# Calculation of electron affinity and ionisation energy for single layers that contain oxygen

For 9 single layers that contain oxygen, the electron affinity and ionisation energy were calculated with VASP 6.6.1 at the r2SCAN level. The results are given in the table. The crystal structures had been relaxed beforehand with PBE.

| crystal | electron affinity (eV) | ionisation energy (eV) |
|---|---|---|
| BaGeO2 | 0.579 | 3.10 |
| SrGeO2 | 0.654 | 3.45 |
| CaZnH4O4 | 1.101 | 4.65 |
| CaCdH4O4 | 1.389 | 4.88 |
| CaHgH4O4 | 2.335 | 4.63 |
| LaBiSeSO | 4.251 | 5.38 |
| LaBiSe2O | 4.345 | 5.49 |
| CrHg2O4 | 5.822 | 7.87 |
| MoO3 | 6.694 | 8.90 |

Of all entries, MoO3 has the largest electron affinity and BaGeO2 the smallest, with 6.694 eV and 0.579 eV respectively. Crystals with a higher ionisation energy tend to have a larger electron affinity as well.

Not every pair fits. For CaZnH4O4 the ionisation energy is 4.65 eV and the electron affinity is 1.101 eV. For CaHgH4O4 they are 4.63 eV and 2.335 eV. The electron affinity of CaZnH4O4 is smaller, although its ionisation energy is higher. The mean electron affinity is 1.608 eV for the 3 crystals that contain calcium and 3.724 eV for those that do not.